We calculated the electron affinity, effective hole mass and mean nearest-neighbour distance of 13 single layers with PBE+D3(BJ), using GPAW, and collect the results here.

| crystal | electron affinity (eV) | hole mass (mₑ) | mean nearest-neighbour distance (Å) |
|---|---|---|---|
| Hf3TeSe5 | 4.905 | 0.2 | 2.688 |
| Zr2Se3S | 5.277 | 0.2 | 2.617 |
| ZrSeS | 5.180 | 0.2 | 2.617 |
| Zr3Se2S4 | 5.251 | 0.2 | 2.585 |
| Hf2TiS6 | 5.566 | 0.2 | 2.480 |
| Sn2Se3S | 5.199 | 0.4 | 2.661 |
| GeP | 3.955 | 0.4 | 2.355 |
| WSe2 | 3.423 | 0.4 | 2.537 |
| ZnPS3 | 3.774 | 0.5 | 2.145 |
| Pt3SnS8 | 4.827 | 0.7 | 2.413 |
| MoSe2 | 3.743 | 0.7 | 2.529 |
| BaSnF4 | 1.417 | 1.8 | 2.344 |
| HfPt2S6 | 4.639 | 2.4 | 2.424 |

The electron affinity is largest for Hf2TiS6, with 5.566 eV, and smallest for BaSnF4, with 1.417 eV. On the whole, a larger electron affinity goes with a smaller effective hole mass, but not in every case. Compare HfPt2S6 and WSe2. The electron affinity is larger for HfPt2S6 (4.639 eV against 3.423 eV), but the effective hole mass of HfPt2S6 is larger (2.4 mₑ against 0.4 mₑ), contrary to the trend. Crystals that contain sulfur, 8 in this table, average 4.964 eV in electron affinity, while the others average 3.489 eV.